Results for sheets that contain tin: mean nearest-neighbour distance, band gap, ionisation energy and electron affinity

The following table gives 8 sheets that contain tin together with their mean nearest-neighbour distance, band gap, ionisation energy and electron affinity, as obtained from PBEsol calculations run in GPAW.

```
crystal       mean nearest-neighbour distance (Å)  band gap (eV)  ionisation energy (eV)  electron affinity (eV)
HfSn3Se4S4                                  2.609          0.346                   6.186                    5.84
ZrSn3S8                                     2.555          0.676                   6.565                    5.89
ZrHfSnS6                                    2.514          1.011                   6.498                    5.49
ZrPtSn2Se4S4                                2.511          0.570                   5.876                    5.31
Zr2TiSnS8                                   2.486          0.635                   6.326                    5.69
Sn4S3O                                      2.343          1.460                   4.906                    3.45
SnBrN                                       2.326          1.575                   6.277                    4.70
Ge3SnC4                                     1.892          2.076                   4.835                    2.76
```

If you sort the table by electron affinity, you will find that a larger electron affinity generally means a higher ionisation energy. Not every pair follows this pattern. Compare HfSn3Se4S4 and ZrHfSnS6: HfSn3Se4S4 has the larger electron affinity, 5.84 eV to 5.49 eV, and still its ionisation energy, 6.186 eV, is lower than the 6.498 eV of ZrHfSnS6. At one end of the range is ZrSn3S8, whose ionisation energy is highest in the table at 6.565 eV, and at the other end is Ge3SnC4, whose ionisation energy is lowest, at 4.835 eV.